Results for crystals of space group Cm: bulk modulus, shear modulus and volume per atom

The table below lists the bulk modulus, shear modulus and volume per atom of 19 crystals of space group Cm, calculated with PET-OMAD-S in UPET.

| crystal | bulk modulus (GPa) | shear modulus (GPa) | volume per atom (Å³) |
|---|---|---|---|
| AlIn4Sb5 | 40.6 | 21 | 33.384 |
| Al2InBi2As | 45.1 | 20 | 30.285 |
| Al2Ga2In4Sb3As5 | 52.5 | 26 | 27.660 |
| AlIn4As5 | 54.7 | 26 | 27.075 |
| In5As2P3 | 60.3 | 29 | 26.492 |
| AlGaIn2As4 | 58.8 | 29 | 25.500 |
| AlGa3Te2S4 | 27.2 | 19 | 25.075 |
| AlIn4P5 | 68.2 | 32 | 24.290 |
| Al2Ga2InAs4P | 65.0 | 34 | 23.235 |
| Zn6TeS5 | 69.4 | 31 | 20.566 |
| AlIn5As2N4 | 94.0 | 40 | 18.244 |
| Nb2AsP | 166.8 | 85 | 16.387 |
| TaAgW3 | 240.3 | 75 | 16.162 |
| PdWSi | 225.2 | 69 | 14.286 |
| B4AsP3 | 152.9 | 126 | 12.067 |
| Y2ScAl8InN12 | 170.6 | 79 | 12.031 |
| YScAl4N6 | 171.0 | 77 | 11.942 |
| Sc3Ga2InN6 | 192.6 | 116 | 10.899 |
| AlGa3O6 | 170.7 | 80 | 10.335 |

The bulk modulus ranges from 27.2 GPa for AlGa3Te2S4 to 240.3 GPa for TaAgW3. Crystals with a higher bulk modulus tend to have a smaller volume per atom, although the relation is not strict. Against this tendency, TaAgW3 has a higher bulk modulus than AlGa3O6 (240.3 GPa and 170.7 GPa) but a larger volume per atom (16.162 Å³ and 10.335 Å³).